For 8 point defects in crystals that contain germanium, the change in volume per atom and distance to the site's neighbours listed in the table are results of calculations carried out with VASP at the LDA level.

| crystal | crystal structure | defect | change in volume (%) | mean distance to neighbours (Å) |
|---|---|---|---|---|
| SiGe7 | P3m1 | Bi-doped, cell of 32 atoms | 3.374 | 2.699 |
| SiGe5N8 | I-4 | 12.5% O | 2.828 | 1.926 |
| Si5Ge7 | Cm | 10% In | 2.075 | 2.546 |
| ZnGeP2 | I-42d | In-doped, cell of 40 atoms | 1.444 | 2.497 |
| SiGe | wurtzite | 5.56% In | 1.412 | 2.534 |
| Si3Ge4Sn | R3m | 25% As | 1.345 | 2.471 |
| Si2GeSn | P-4m2 | 12.5% Pb, +2.4% biaxial strain in the (001) plane | 0.398 | 2.615 |
| Si2Ge2SnC | P3m1 | Al-doped, cell of 24 atoms | -2.296 | 2.136 |

Across the table, the change in volume per atom and the distance to the site's neighbours appear largely unrelated.